For 9 crystals that contain tin, the table lists formation energy, reflectance at 589 nm and extinction coefficient at 589 nm as calculated at the rev-vdW-DF2 level in VASP.

```json
[
  {"crystal": "GeSn3O6", "structure": "R3", "formation energy (eV/atom)": -1.591, "reflectance at 589 nm (%)": 17.5, "extinction coefficient at 589 nm": 0.0},
  {"crystal": "Ge3SnO6", "structure": "R3", "formation energy (eV/atom)": -1.559, "reflectance at 589 nm (%)": 15.9, "extinction coefficient at 589 nm": 0.0},
  {"crystal": "Sn2O3", "structure": "R-3", "formation energy (eV/atom)": -1.638, "reflectance at 589 nm (%)": 18.3, "extinction coefficient at 589 nm": 0.0},
  {"crystal": "GeSnO3", "structure": "R-3", "formation energy (eV/atom)": -1.542, "reflectance at 589 nm (%)": 17.0, "extinction coefficient at 589 nm": 0.0},
  {"crystal": "SnPb5O8", "structure": "P-1", "formation energy (eV/atom)": -1.296, "reflectance at 589 nm (%)": 23.3, "extinction coefficient at 589 nm": 0.0},
  {"crystal": "Mg2ZnSn3O6", "structure": "Pm", "formation energy (eV/atom)": -1.771, "reflectance at 589 nm (%)": 27.5, "extinction coefficient at 589 nm": 0.5},
  {"crystal": "TiSn3Se7S", "structure": "Pm", "formation energy (eV/atom)": -0.532, "reflectance at 589 nm (%)": 37.4, "extinction coefficient at 589 nm": 1.5},
  {"crystal": "SnSe", "structure": "Pnma", "formation energy (eV/atom)": -0.473, "reflectance at 589 nm (%)": 53.1, "extinction coefficient at 589 nm": 2.6},
  {"crystal": "SnS", "structure": "Cmcm", "formation energy (eV/atom)": -0.588, "reflectance at 589 nm (%)": 55.0, "extinction coefficient at 589 nm": 2.7}
]
```

Crystals with a higher extinction coefficient at 589 nm mostly have a higher reflectance at 589 nm as well. SnS has the highest reflectance at 589 nm in the table, at 55.0 %, and Ge3SnO6 the lowest, at 15.9 %.